Calculated longitudinal speed of sound, density, Poisson's ratio and Debye temperature of crystals of space group I4/mmm

The following table holds the longitudinal speed of sound, density, Poisson's ratio and Debye temperature of 13 crystals of space group I4/mmm. All values come from calculations with PET-OMat-S in UPET.

| crystal | longitudinal speed of sound (km/s) | density (g/cm³) | Poisson's ratio | elastic Debye temperature (K) |
|---|---|---|---|---|
| Al2GaN3 | 9.612 | 5.18 | 0.2228 | 914.2 |
| HfTi6N7 | 8.388 | 6.70 | 0.2616 | 732.5 |
| Nb3CN2 | 7.673 | 7.83 | 0.2817 | 626.1 |
| TiNb2N3 | 7.714 | 7.18 | 0.3271 | 593.4 |
| ZrHf4N5 | 5.898 | 12.37 | 0.2742 | 479.7 |
| TaAl3 | 6.032 | 6.79 | 0.2253 | 469.9 |
| Co2Ni5Pt | 5.409 | 10.92 | 0.2810 | 438.4 |
| TaNi3 | 5.353 | 12.04 | 0.3227 | 395.6 |
| La2FeO4 | 5.163 | 6.77 | 0.3205 | 367.7 |
| Fe2NiPd5 | 4.836 | 10.34 | 0.2912 | 360.8 |
| K2Na4MnCl8 | 4.115 | 2.03 | 0.2444 | 261.3 |
| CsV2P2 | 3.950 | 4.15 | 0.2577 | 259.7 |
| Li4MgBi3 | 3.008 | 6.11 | 0.2924 | 190.2 |

Al2GaN3 has the highest longitudinal speed of sound in the table (9.612 km/s), and Li4MgBi3 has the lowest longitudinal speed of sound (3.008 km/s). Crystals with a higher Debye temperature mostly have a higher longitudinal speed of sound as well. Nb3CN2 departs from this tendency. Its Debye temperature is higher than that of TiNb2N3 (626.1 K against 593.4 K), but its longitudinal speed of sound is lower (7.673 km/s against 7.714 km/s).